Calculated density of states near the Fermi level and Fermi velocity of crystals that contain selenium

We consider 8 crystals that contain selenium. Their density of states near the Fermi level and Fermi velocity, given in the table, are results of LDA calculations carried out in GPAW. The geometries were not optimized anew: they had been relaxed beforehand with r2SCAN+D3(BJ). The mean atomic mass in the table is not a result of the calculations. It follows directly from the chemical formula.

| crystal | DOS within 0.2 eV of the Fermi level (states/eV per atom) | mean atomic mass (u) | mean Fermi velocity (×10⁵ m/s) |
|---|---|---|---|
| PtSe2 (CdI2 type) | 0.2 | 118 | 3.8 |
| TiSe2 (R-3m) | 0.3 | 69 | 3.7 |
| TiSe2 (CdI2 type) | 0.3 | 69 | 3.6 |
| GeSe2 (R-3m) | 0.4 | 77 | 3.5 |
| TaSe2 (R-3m) | 0.6 | 113 | 4.8 |
| TaSe2 (R3m) | 0.8 | 113 | 2.7 |
| VSe2 (CdI2 type) | 0.8 | 70 | 3.0 |
| ReSeS (R3m) | 1.0 | 99 | 2.3 |

Among these crystals, TaSe2 (R-3m) has the highest Fermi velocity and ReSeS the lowest. A general tendency may be observed here: the higher the density of states near the Fermi level, the lower, as a rule, the Fermi velocity. Consider, as a counterexample, TaSe2 (R-3m) and TiSe2 (CdI2 type). The density of states near the Fermi level is 0.6 states/eV per atom for TaSe2 (R-3m) and 0.3 states/eV per atom for TiSe2 (CdI2 type), whereas the Fermi velocity is 4.8 ×10⁵ m/s and 3.6 ×10⁵ m/s, so the Fermi velocity of TaSe2 (R-3m) is higher despite its higher density of states near the Fermi level.